**Crystals of three elements: minimum optical phonon frequency, longitudinal speed of sound and Debye temperature**

Below are the minimum optical phonon frequency, longitudinal speed of sound and Debye temperature of 9 crystals of three elements. Each value was computed with MACE-MPA-0 in MACE 0.3.16.

```
crystal    structure  min. optical phonon at Γ (cm⁻¹)  longitudinal speed of sound (km/s)  elastic Debye temperature (K)
Pb5Se4S       I4/mmm                            -51.2                                 3.1                            181
TaPt7Si8          Pm                             35.3                                 4.8                            316
Ru3PbO8         C2/m                             53.8                                 5.8                            426
FeCuRe2         Pmm2                             61.5                                 4.9                            315
Co2CuW          P3m1                             70.9                                 4.7                            328
Al6Ni5Rh      P4/mmm                             72.6                                 6.7                            505
Ti2Co3Si4      P-3m1                             98.3                                 6.7                            448
CoIrRu          P3m1                             99.3                                 5.9                            472
BaBe2P2       I4/mmm                            108.0                                 5.5                            387
```

The minimum optical phonon frequency ranges from -51.2 cm⁻¹ for Pb5Se4S to 108.0 cm⁻¹ for BaBe2P2. With some exceptions, the crystals with higher minimum optical phonon frequencies are also those with higher Debye temperatures. BaBe2P2 and Al6Ni5Rh run against this tendency. Although the minimum optical phonon frequency of BaBe2P2 is higher, 108.0 cm⁻¹ as against 72.6 cm⁻¹, its Debye temperature (387 K) is lower than that of Al6Ni5Rh (505 K). Likewise, Co2CuW has a higher minimum optical phonon frequency than Ru3PbO8 (70.9 cm⁻¹ versus 53.8 cm⁻¹), while the Debye temperature of Co2CuW is lower (328 K versus 426 K). Of the crystals in the table, 3 contain cobalt. Their mean minimum optical phonon frequency is 89.5 cm⁻¹, against 46.7 cm⁻¹ for the remaining crystals. By convention, the table reports imaginary phonon frequencies as negative numbers. Any such value means that this form of the structure is not stable.